This table covers 12 crystals that contain oxygen. For each crystal it gives the band gap and effective electron mass. The values come from calculations with TPSS in Quantum ESPRESSO. The atomic positions and cells had already been relaxed with r2SCAN.

```
crystal,structure,band gap (eV),electron mass (mₑ)
Ba2MgB2O6,R-3m,5.1,0.490
SrO,rock salt,3.5,0.510
Sr2CaMgC4O12,Pm,4.8,2.171
CaO2,I4/mmm,3.2,1.318
LaTaO4,P2/c,4.1,1.618
TiO2,P6_222,3.7,1.187
Sr2OF2,Cmmm,3.2,0.560
MgO,rock salt,5.1,0.358
SrTiAl2O6,P4/mmm,0.5,0.895
ZrTi3O8,Pmmm,2.0,0.970
LaAlO3,cubic perovskite,3.5,0.492
TaNbV2O10,Pm,0.8,0.771
```

Split the table into two groups. The 3 crystals that contain magnesium have a mean band gap of 5.0 eV. The rest have a mean of 2.7 eV. Sort the crystals by band gap. The effective electron mass then follows no clear trend.